## Table of maximum shift of a host atom, defect formation energy and gap between filled and empty levels for point defects in crystals that contain silicon

We ran r2SCAN+D3(BJ) calculations in the unnamed plane-wave code for 6 point defects in crystals that contain silicon. The table shows the resulting maximum shift of a host atom, defect formation energy and gap between filled and empty levels.

\begin{tabular}{lrrrrr}
\hline
crystal & crystal structure & defect & max. shift of a host atom (Å) & defect formation energy (eV) & gap between filled and empty levels (eV) \\
\hline
Th2SiGeO8 & I-4m2 & O interstitial, cell of 49 atoms & 1.0 & 1.41 & 5.01 \\
ZrSiC2 & R3m & Si vacancy, cell of 63 atoms & 0.5 & 7.06 & 0.06 \\
SiC & C2/m & Si vacancy (4-fold site), cell of 47 atoms & 0.5 & 2.53 & 0.08 \\
Mg2SiO4 & spinel & Mg vacancy, cell of 55 atoms & 0.1 & 9.22 & 0.00 \\
SiGe3Sn2N8 & R3m & Sn vacancy (6-fold site), cell of 27 atoms & 0.1 & 6.94 & 0.00 \\
Si3SnC4 & P-43m & Sn vacancy, cell of 63 atoms & 0.1 & 5.28 & 0.00 \\
\hline
\end{tabular}

The gap between filled and empty levels tends to follow the maximum shift of a host atom. Higher values of one mostly come with higher values of the other. No charged defects are considered. Each energy is for atoms exchanged with the pure elements.